The table below lists the minimum direct gap, mean nearest-neighbour distance and density of 21 crystals that contain nitrogen, calculated with PBEsol in VASP. The mean atomic mass is listed for reference and follows from the formula, not from any calculation.

| crystal | structure | mean atomic mass (u) | minimum direct gap (eV) | mean nearest-neighbour distance (Å) | density (g/cm³) |
|---|---|---|---|---|---|
| ZrRuN2 | C2/m | 55.1 | 0.50 | 2.14 | 8.81 |
| YGa4N5 | R-3m | 43.8 | 0.69 | 2.16 | 7.00 |
| ScAlIn2N4 | C2/m | 44.7 | 1.82 | 2.17 | 6.63 |
| Y2Ga3N5 | Immm | 45.7 | 0.33 | 2.17 | 6.54 |
| Sc2Ga3InN6 | Pm | 41.5 | 0.97 | 2.14 | 6.52 |
| ScIn6BN8 | P-42m | 53.5 | 0.73 | 1.97 | 6.48 |
| Cu6Br3N | Fm-3m | 63.5 | 0.55 | 2.20 | 6.38 |
| ScGa2N3 | Immm | 37.7 | 1.73 | 2.11 | 6.21 |
| HfSiN2O | Cm | 50.1 | 3.10 | 1.77 | 5.92 |
| AlGaInN3 | Cc | 42.3 | 1.68 | 1.94 | 5.72 |
| Sc4GaInN6 | C2/m | 37.4 | 1.50 | 2.19 | 5.56 |
| ScAlIn2N4 | I-4 | 44.7 | 1.90 | 1.99 | 5.40 |
| YAl6GaN8 | C2/m | 27.0 | 2.75 | 1.99 | 4.79 |
| GaSiCN | P3m1 | 31.0 | 2.85 | 1.86 | 4.78 |
| YAl5N6 | P-3m1 | 25.7 | 1.20 | 2.08 | 4.60 |
| GeCN2O | P2_1 | 25.7 | 4.07 | 1.51 | 4.48 |
| Ca2TiGeN4 | I-4 | 32.1 | 2.95 | 2.01 | 3.88 |
| Sc3Al2GaN6 | R3 | 28.5 | 2.84 | 1.95 | 3.81 |
| Sc2B3N5 | C2 | 19.2 | 1.72 | 1.61 | 3.69 |
| AlB3N4 | P-4m2 | 14.4 | 3.31 | 1.62 | 3.47 |
| LiNO2 | Imm2 | 13.2 | 2.19 | 1.50 | 2.18 |

As a rule, the minimum direct gap tends to be smaller where the density is higher. Compare HfSiN2O and Sc2B3N5: HfSiN2O has a higher density, 5.92 g/cm³ against 3.69 g/cm³, and still its minimum direct gap of 3.10 eV is larger than the 1.72 eV of Sc2B3N5. The minimum direct gap ranges from 0.33 eV for Y2Ga3N5 to 4.07 eV for GeCN2O. Averaged over the 3 crystals that contain oxygen, the minimum direct gap is 3.12 eV. For the rest it is 1.67 eV.